The table below lists the distance to the site's neighbours, substitution energy and change in volume per atom of 15 indium-doped crystals that contain sulfur, as calculated with PBEsol in VASP.

| crystal | crystal structure | defect | mean distance to neighbours (Å) | substitution energy (eV) | change in volume (%) |
|---|---|---|---|---|---|
| Zn2CdSeS2 | P3m1 | In-doped, cell of 24 atoms | 2.618 | 1.213 | 3.672 |
| Ti2CuS4 | spinel | In-doped, cell of 28 atoms | 2.415 | 0.638 | 3.316 |
| Zn3Al2S6 | R3 | In-doped, cell of 33 atoms | 2.612 | 1.798 | 3.059 |
| ZnS | P6_3mc | In-doped, cell of 32 atoms | 2.566 | 1.968 | 2.900 |
| MgZn5Se3S3 | P3m1 | In-doped, cell of 36 atoms | 2.668 | 1.695 | 2.425 |
| Cd4TeSe2S | P3m1 | In-doped, cell of 32 atoms | 2.636 | 0.689 | 1.157 |
| ZrHfS4 | P2_1/m | In-doped, cell of 24 atoms | 2.662 | 4.687 | 1.138 |
| ZnHgSeS | Pmm2 | In-doped, cell of 32 atoms | 2.564 | -0.139 | 1.127 |
| Cd3TeSeS | P3m1 | In-doped, cell of 36 atoms | 2.703 | 0.654 | 0.912 |
| CdS | I4/mmm | In-doped, +3% biaxial strain in the (001) plane, cell of 32 atoms | 2.691 | -0.299 | 0.192 |
| NbSnS2 | P6_3/mmc | In-doped, cell of 32 atoms | 2.790 | 0.050 | -0.093 |
| SnPbSeS | R3m | In-doped, cell of 28 atoms | 2.871 | 0.309 | -0.594 |
| Sn4TeS7 | R3m | In-doped, cell of 24 atoms | 2.629 | 0.411 | -0.814 |
| Ni3Pb2S2 | R-3m | In-doped, cell of 28 atoms | 2.776 | -0.325 | -0.878 |
| Pb3SeS2 | P-3m1 | In-doped, cell of 24 atoms | 2.841 | 0.507 | -1.357 |

The substitution energies range from -0.325 eV for In-doped Ni3Pb2S2 to 4.687 eV for In-doped ZrHfS4. When the crystals are compared in pairs, the one with the higher substitution energy usually also has the larger change in volume per atom. Compare In-doped ZrHfS4 and In-doped Ti2CuS4: the substitution energy is higher for In-doped ZrHfS4 (4.687 eV against 0.638 eV), whereas the change in volume per atom of In-doped ZrHfS4 is smaller (1.138 % against 3.316 %). This does not follow the tendency. Neutral defects are considered, with energies referred to the pure elements as the source and sink of atoms.